The data set covers 7 crystals of space group Pnma. Their formation energy and volume per atom are computed values, from PBE calculations run in Quantum ESPRESSO.

```
crystal  formation energy (eV/atom)  volume per atom (Å³)
PtGe                          −0.46                16.867
NbReP                         −0.55                14.767
NiGe                          −0.31                13.708
Pt2Ge                         −0.34                15.918
BaCO3                         −2.25                17.284
GeTe                          −0.08                27.708
PdGe                          −0.45                16.602
```

The values of formation energy span from −2.25 eV/atom (BaCO3) up to −0.08 eV/atom (GeTe). Across these entries, formation energy does not follow volume per atom in any obvious way.